The table lists the calculated maximum gap near the Fermi level and defect formation energy of 8 point defects in crystals that contain tungsten. All values were obtained with rev-vdW-DF2 in VASP 6.6.1.

\begin{tabular}{lrrrr}
\hline
crystal & crystal structure & defect & max. gap near the Fermi level (eV) & defect formation energy (eV) \\
\hline
WMoO6 & Pm & Mo-on-W antisite, cell of 32 atoms & 1.4 & 0.6 \\
W2TeS3 & P3m1 & Te-on-W antisite (next to 6 S), cell of 24 atoms & 0.5 & 5.5 \\
W2TeSe3 & P3m1 & W-on-Se antisite (site 3 of 3), cell of 24 atoms & 0.5 & 5.3 \\
WSeS & Pm & Se vacancy (site 4 of 4), cell of 23 atoms & 0.6 & 2.7 \\
WMoTe4 & P-6m2 & Mo-on-W antisite, −1.5\% biaxial strain in the (0001) plane, cell of 24 atoms & 0.7 & -0.6 \\
W2Mo2Te5Se3 & P3m1 & Se vacancy (site 3 of 3), cell of 35 atoms & 0.3 & 3.5 \\
W3MoSe5S3 & P3m1 & Se vacancy (site 5 of 5), cell of 35 atoms & 0.5 & 2.8 \\
W2SeS3 & P3m1 & Se-on-W antisite (next to 3 S and 3 Se), cell of 24 atoms & 0.5 & 5.7 \\
\hline
\end{tabular}

The maximum gap near the Fermi level is largest for the Mo-on-W antisite in WMoO6 (1.4 eV) and smallest for the Se vacancy in W2Mo2Te5Se3 (0.3 eV). The defect formation energies and maximum gaps near the Fermi level in the table are broadly anticorrelated: crystals with a higher defect formation energy mostly show a smaller maximum gap near the Fermi level.

This trend is not followed by the Se-on-W antisite in W2SeS3 and the Se vacancy in W2Mo2Te5Se3. For the Se-on-W antisite in W2SeS3, the defect formation energy is 5.7 eV and the maximum gap near the Fermi level is 0.5 eV, while for the Se vacancy in W2Mo2Te5Se3 they are 3.5 eV and 0.3 eV. Thus the defect formation energy of the Se-on-W antisite in W2SeS3 is higher, but its maximum gap near the Fermi level is larger. Among the crystals in the table, 5 contain selenium. Their mean maximum gap near the Fermi level is 0.5 eV, while that of the others is 0.9 eV. Defect energies are reported for neutral defects, with atoms exchanged with the pure elements.